The table lists the Debye temperature and minimum optical phonon frequency of 16 crystals of space group R3m. All values were calculated with PET-MAD-S 1.6 in UPET.

```
crystal	elastic Debye temperature (K)	min. optical phonon at Γ (cm⁻¹)
Sc2AlGaN4	824.5	115.6
CdGeN2	393.2	93.9
ZrTaNb2N4	480.3	92.6
NaLaTeSe	212.3	92.3
Na2Zr3Cl8	239.9	83.3
MgPbTeSe	209.4	57.5
MgHgS2	209.1	47.2
Mg5SeS4	340.1	44.8
Al3In2As3P2	337.0	42.6
Ga4SbAs4N	286.5	41.5
Mg2SnPb2S5	293.1	35.5
In5As3P2	246.5	32.2
In5Sb3P2	215.8	27.1
Cd5TeS4	195.3	25.1
GaIn6Sb7	201.6	21.5
MgCd4Te5	139.9	16.9
```

- At the top of the range in minimum optical phonon frequency stands Sc2AlGaN4, with 115.6 cm⁻¹. At the bottom stands MgCd4Te5, with 16.9 cm⁻¹.
- When the crystals are compared, a higher minimum optical phonon frequency is usually matched by a higher Debye temperature.
- Against this tendency, the Debye temperature of NaLaTeSe (212.3 K) is lower than that of Al3In2As3P2 (337.0 K), although NaLaTeSe has a higher minimum optical phonon frequency (92.3 cm⁻¹ against 42.6 cm⁻¹).
- MgPbTeSe and Mg2SnPb2S5 also go against the tendency. MgPbTeSe has the higher minimum optical phonon frequency (57.5 cm⁻¹ against 35.5 cm⁻¹). Yet its Debye temperature is lower than that of Mg2SnPb2S5: 209.4 K against 293.1 K.